The minimum direct gaps of crystals that contain zirconium

Listed below are 8 crystals that contain zirconium together with their minimum direct gaps, as calculated in SIESTA at the LDA level. Before these calculations, the structures were relaxed using r2SCAN, which is not the method used for the values here. The mean atomic mass is simply read off from the formula of each crystal, not obtained from the calculations.

| crystal | mean atomic mass (u) | minimum direct gap (eV) |
|---|---|---|
| Zr3Ge3N8 (R3) | 43 | 2.30 |
| ZrSnPb2O6 (I4/m) | 72 | 2.34 |
| Zr3HfO8 (Pmmm) | 48 | 3.24 |
| Zr3HfO8 (I4/mmm) | 48 | 3.26 |
| ZrO2 (P2_1/c) | 41 | 3.51 |
| ZrHf3O8 (R-3m) | 63 | 3.55 |
| Sr2ZrHfO6 (Pmm2) | 54 | 3.66 |
| Ca2ZrSnO6 (I4/m) | 39 | 4.04 |

The minimum direct gap ranges from 2.30 eV for Zr3Ge3N8 up to 4.04 eV for Ca2ZrSnO6. Knowing the mean atomic mass of a crystal here tells us little about its minimum direct gap.